# The elastic constant C33, elastic constant C13 and shear modulus of crystals that contain germanium

Using UPET, the elastic constant C33, elastic constant C13 and shear modulus of 7 crystals that contain germanium were calculated with PET-MAD-S 1.6. The results are set out in the table below. Not every crystal considered here is necessarily one that can be made. Calculations of this type do not decide the question, and some of the crystals exist only on paper.

```
crystal,C33 (GPa),C13 (GPa),shear modulus (GPa)
SiGeC6 (P-4m2),679,152.94,251.4
TaWGe4 (P4/mmm),373,73.73,134.5
Si3Ge3Sn2C2 (R3m),196,53.93,44.2
Si3Ge (P3m1),190,34.75,53.4
HgGeTeS (P4/mmm),94,28.88,30.3
Li4MgHg2Ge (R3m),93,16.35,15.4
Sr4CdHgGe2 (R-3m),69,16.86,24.9
```

- No crystal in the table exceeds SiGeC6 in shear modulus, which reaches 251.4 GPa there, and none falls below Li4MgHg2Ge, at 15.4 GPa.
- Crystals with a higher shear modulus mostly have a higher elastic constant C13 as well.
- The tendency has exceptions. One is Si3Ge, which has a higher shear modulus than Si3Ge3Sn2C2 (53.4 GPa against 44.2 GPa) but an elastic constant C13 of 34.75 GPa, lower than the 53.93 GPa of Si3Ge3Sn2C2.
- The 3 crystals that contain mercury have a mean shear modulus of 23.5 GPa, the others one of 120.9 GPa.